Table of band gap on the k-point mesh, volume per atom and maximum atomic spin moment for crystals that contain barium

For 10 crystals that contain barium, the table gives band gap on the k-point mesh, volume per atom and maximum atomic spin moment as calculated with PBE+U in VASP. Zero stands for any gap under 0.1 eV. The formula alone fixes the mean atomic mass, so it is not a result of the calculations.

| crystal | structure | mean atomic mass (u) | gap on the k-point mesh (eV) | volume per atom (Å³) | max. spin moment of an atom (μB) |
|---|---|---|---|---|---|
| Ba2Mn2CoF10 | C2/m | 42.2 | 3.2 | 14.9 | 4.67 |
| Ba3Mn2O6 | R-3c | 56.2 | 1.6 | 15.6 | 4.55 |
| Ba6VMn3O14 | Amm2 | 52.7 | 0.0 | 14.3 | 3.69 |
| BaCo2Bi2O7 | C2 | 65.4 | 1.6 | 18.0 | 2.95 |
| Ba3Cr2IrO9 | P6_3/mmc | 56.8 | 0.6 | 13.5 | 2.79 |
| BaVAgF6 | P-31c | 45.6 | 2.5 | 18.0 | 1.90 |
| BaV2NiO7 | Pmmn | 37.3 | 0.0 | 15.2 | 1.79 |
| Ba3NiRhO6 | R-3c | 60.9 | 0.0 | 15.4 | 1.76 |
| BaNb5VO16 | Amm2 | 39.5 | 0.9 | 13.5 | 0.00 |
| Ba2Sr2V2O9 | P6_3/m | 46.4 | 2.5 | 16.2 | 0.00 |

Averaged over the 3 crystals that contain manganese, the maximum atomic spin moment is 4.30 μB, against 1.60 μB for the others. No clear link between maximum atomic spin moment and band gap on the k-point mesh appears in these data.